Table entries give the maximum shift of a host atom and outward shift of the neighbours for 18 point defects in crystals that contain germanium. These values come from r2SCAN calculations carried out in VASP.

| crystal | crystal structure | defect | max. shift of a host atom (Å) | mean outward shift of neighbours (Å) |
|---|---|---|---|---|
| Hf2SiGeO8 | I-4 | O vacancy (next to 1 Ge), cell of 23 atoms | 0.336 | -0.33 |
| SiGe2 | P3m1 | Ge vacancy (site 8 of 8), cell of 35 atoms | 0.395 | -0.35 |
| Si4Ge3C | R3m | Ge-on-Si antisite (site 3 of 4), cell of 32 atoms | 0.054 | 0.05 |
| Si5Ge4Sn3 | P3m1 | Ge-on-Sn antisite (site 3 of 3), cell of 36 atoms | 0.142 | -0.14 |
| Si3Ge3N8 | R-3m | Si-on-Ge antisite, cell of 28 atoms | 0.065 | -0.06 |
| Si3Ge2Sn2C3 | P3m1 | Si vacancy (site 3 of 3), cell of 29 atoms | 0.997 | 1.00 |
| Si4GeSnC4 | P3m1 | C vacancy (site 1 of 4), cell of 29 atoms | 1.410 | -0.26 |
| Si5GeN8 | I-4 | N vacancy (next to 1 Ge and 2 Si), cell of 27 atoms | 0.341 | -0.08 |
| Si6GeC5 | P31m | Si vacancy (site 3 of 3), cell of 35 atoms | 1.825 | 0.06 |
| GeSn3O8 | Immm | Ge-on-Sn antisite (site 2 of 2), cell of 24 atoms | 0.124 | -0.10 |
| TiSiGe | Fdd2 | Ti vacancy, cell of 35 atoms | 0.145 | -0.04 |
| SiGeO4 | Pc | Si-on-Ge antisite, cell of 24 atoms | 0.166 | -0.13 |
| GeSb2Te4 | R-3m | Ge-on-Sb antisite, cell of 28 atoms | 0.239 | -0.11 |
| Si9Ge | Cm | Si vacancy (site 6 of 9), cell of 29 atoms | 2.096 | -0.58 |
| Si3GeSnC3 | P3m1 | Sn-on-Ge antisite, cell of 32 atoms | 0.470 | 0.35 |
| Si6Ge5Sn | P3m1 | Ge vacancy (site 1 of 5), cell of 35 atoms | 0.275 | -0.26 |
| Li2GePbS4 | I-42m | Pb vacancy, cell of 31 atoms | 0.165 | 0.09 |
| Si3Ge2C | Imm2 | C vacancy, cell of 29 atoms | 0.480 | -0.08 |

The outward shift of the neighbours and the maximum shift of a host atom appear to vary independently of each other within this set. The outward shift of the neighbours ranges from -0.58 Å for the Si vacancy in Si9Ge to 1.00 Å for the Si vacancy in Si3Ge2Sn2C3. The 6 crystals that contain carbon have a mean outward shift of the neighbours of 0.19 Å. For the others, the mean is -0.17 Å.